Using UPET 0.3.1, we computed the maximum zone-centre phonon frequency without LO shift, mean nearest-neighbour distance and shear modulus of 11 crystals of space group C2/m at the PET-MAD-S 1.6+D3(BJ) level. The results are listed in the table.

| crystal | max. phonon at Γ, no LO shift (cm⁻¹) | mean nearest-neighbour distance (Å) | shear modulus (GPa) |
|---|---|---|---|
| Hf3Se2S4 | 315.93 | 2.562 | 20 |
| W2TeSe3 | 296.20 | 2.555 | 23 |
| CdHgCl4 | 230.63 | 2.651 | 8 |
| Hf4TiSe10 | 270.51 | 2.625 | 25 |
| Sr2InSbN4 | 574.11 | 2.309 | 78 |
| HfPtS4 | 344.08 | 2.439 | 25 |
| ScBiN2 | 541.97 | 2.267 | 100 |
| Hf3TiSe8 | 254.83 | 2.611 | 24 |
| Bi2Sb2Te3Se3 | 182.67 | 2.893 | 18 |
| Zr2Hf3S10 | 339.14 | 2.545 | 24 |
| Y6ScAlN8 | 614.85 | 2.344 | 109 |

In general, the shear modulus increases with the maximum zone-centre phonon frequency without LO shift, so that a higher maximum zone-centre phonon frequency without LO shift mostly goes along with a higher shear modulus. This trend is not without exceptions. Hf3Se2S4 has a higher maximum zone-centre phonon frequency without LO shift than Hf3TiSe8 (315.93 cm⁻¹ against 254.83 cm⁻¹), yet its shear modulus is lower (20 GPa against 24 GPa). Values of the shear modulus span the interval between 8 GPa, found for CdHgCl4, and 109 GPa, found for Y6ScAlN8.